We calculated the volume per atom, density and formation energy of 11 crystals that contain molybdenum with PBEsol, using the unnamed plane-wave code, and list them in the following table. The mean atomic mass is taken from the formulas. It is not an output of the calculations.

```
crystal        structure  mean atomic mass (u)  volume per atom (Å³)  density (g/cm³)  formation energy (eV/atom)
CoNiMo6B6           C2/m                  54.2                 10.08            8.918                     -0.5653
Ti2VMoN2            Imm2                  45.1                 11.68            6.412                     -1.0746
RuMoSiC             P3m1                  59.3                 11.83            8.318                     -0.0226
TiMoC              I-4m2                  51.9                 12.63            6.828                     -0.4515
WMoO6             P4/mmm                  47.0                 13.65            5.714                     -2.0339
Co3Mo3Si2GeSn         Pm                  71.2                 14.35            8.239                     -0.1509
Al10WMo             P321                  45.8                 15.15            5.021                     -0.2003
LaMo2B2           I4/mmm                  70.5                 15.15            7.726                     -0.1009
WMo3                P2/m                 117.9                 15.42           12.696                     -0.0031
TaRhWMo            F-43m                 140.9                 15.53           15.071                     -0.0379
W7Mo               Im-3m                 172.9                 15.64           18.356                     -0.0076
```

Across the table, a larger volume per atom and a higher mean atomic mass generally occur together. Exceptions exist. One is Al10WMo, whose volume per atom of 15.15 Å³ is larger than the 11.83 Å³ of RuMoSiC, while its mean atomic mass of 45.8 u is lower than the 59.3 u of RuMoSiC. The volume per atom of WMo3 (15.42 Å³) is close to that of W7Mo (15.64 Å³), yet their mean atomic mass values differ clearly (117.9 u and 172.9 u). Averaged over the 5 crystals that contain tungsten, the volume per atom is 15.08 Å³, against 12.62 Å³ for the rest.